Point defects in crystals that contain boron: calculated maximum shift of a host atom and defect formation energy

The following table gathers calculated values of the maximum shift of a host atom and defect formation energy for 9 point defects in crystals that contain boron. All of them come from MACE-MPA-0 calculations carried out in MACE.

```
crystal    crystal structure                                                                     defect  max. shift of a host atom (Å)  defect formation energy (eV)
BAs                    I-4m2  O interstitial, −0.8% biaxial strain in the (001) plane, cell of 33 atoms                            0.6                          -0.5
GaBSbAs                  R3m                                          Ga interstitial, cell of 29 atoms                            2.5                           1.5
InBAsP                  P3m1                                         As-on-P antisite, cell of 36 atoms                            0.1                           0.5
GaBP2                   P3m1                           P-on-Ga antisite (site 1 of 2), cell of 32 atoms                            0.1                           0.4
SrAl2B2O7                R32                                  O vacancy (2-fold site), cell of 35 atoms                            0.3                           6.1
Ti3Co20B6              Fm-3m                                          Ti interstitial, cell of 30 atoms                            0.1                           0.9
RuB2                    Pmmn                                           O interstitial, cell of 25 atoms                            0.4                           1.3
ReB2                P6_3/mmc                                           O interstitial, cell of 25 atoms                            0.4                           3.5
YB6                    Pm-3m                                                Y vacancy, cell of 27 atoms                            0.0                           3.5
```

The defect formation energy is highest for the O vacancy in SrAl2B2O7 (6.1 eV) and lowest for the O interstitial in BAs (-0.5 eV). No clear connection between the defect formation energy and the maximum shift of a host atom emerges from these data. For the 3 crystals that contain arsenic, the defect formation energy averages 0.5 eV. The other crystals in the table average 2.6 eV. Defect energies are for neutral defects, with atoms exchanged with the pure elements.